Calculated minimum optical phonon frequency and longitudinal speed of sound for crystals of space group R32

The table below lists the minimum optical phonon frequency and longitudinal speed of sound of 10 crystals of space group R32, calculated with PET-OMat-S in UPET.

| crystal | min. optical phonon at Γ (cm⁻¹) | longitudinal speed of sound (km/s) |
|---|---|---|
| AlFeO3 | 194 | 8.843 |
| Al5Mo | 189 | 7.963 |
| VFeO3 | 157 | 7.493 |
| Mn3Fe8Co | 145 | 6.151 |
| Co5Mo3 | 99 | 5.552 |
| Nb5Mo3 | 97 | 5.478 |
| W5Mo3 | 106 | 5.196 |
| V2Al3As3 | 57 | 4.954 |
| Mn2FeTe3 | 63 | 3.054 |
| Au5Sb | 27 | 2.943 |

- On the whole, the longitudinal speed of sound tends to be higher where the minimum optical phonon frequency is higher.
- Compare W5Mo3 and Co5Mo3: the minimum optical phonon frequency is higher for W5Mo3 (106 cm⁻¹, against 99 cm⁻¹), but the longitudinal speed of sound is lower (5.196 km/s, against 5.552 km/s).
- On average, the longitudinal speed of sound is 7.253 km/s for the 3 crystals that contain aluminium and 5.124 km/s for the remaining ones.
- The longitudinal speed of sound ranges from 2.943 km/s for Au5Sb to 8.843 km/s for AlFeO3.